### Crystals of space group R3m: calculated minimum direct gaps

We calculated the minimum direct gaps of 15 crystals of space group R3m with LDA in VASP. The results are collected in the table below. All structures had first been relaxed with r2SCAN. The properties were then calculated with another method. Only the mean atomic mass does not come from the calculations. It is computed from the formula.

```
crystal,minimum direct gap (eV),mean atomic mass (u)
AlN,4.23,20.49
Ga4In3P7,0.61,60.01
AlGa4P5,1.64,46.07
B2PN,1.54,16.65
InPbAsSe,0.52,118.98
ZnO,0.72,40.69
Al4SbAsP2,0.60,45.82
AlGa3InP5,1.07,50.58
AlGa4N5,2.09,37.59
ZrGeC2,1.12,46.97
Ga5B2N7,2.50,33.45
MgO,3.50,20.15
CaInAsSe,0.30,77.20
SiGe3,0.27,61.49
AlGa4As5,0.47,68.05
```

When the crystals are compared by minimum direct gap, those with a larger minimum direct gap mostly have a lower mean atomic mass. The tendency does not hold for InPbAsSe and SiGe3. For InPbAsSe, the minimum direct gap is 0.52 eV and the mean atomic mass is 118.98 u. For SiGe3, they are 0.27 eV and 61.49 u. So InPbAsSe has the larger minimum direct gap but the higher mean atomic mass. Split the table in two groups. The 4 crystals that contain nitrogen have a mean minimum direct gap of 2.59 eV, and all others have a mean of 0.98 eV.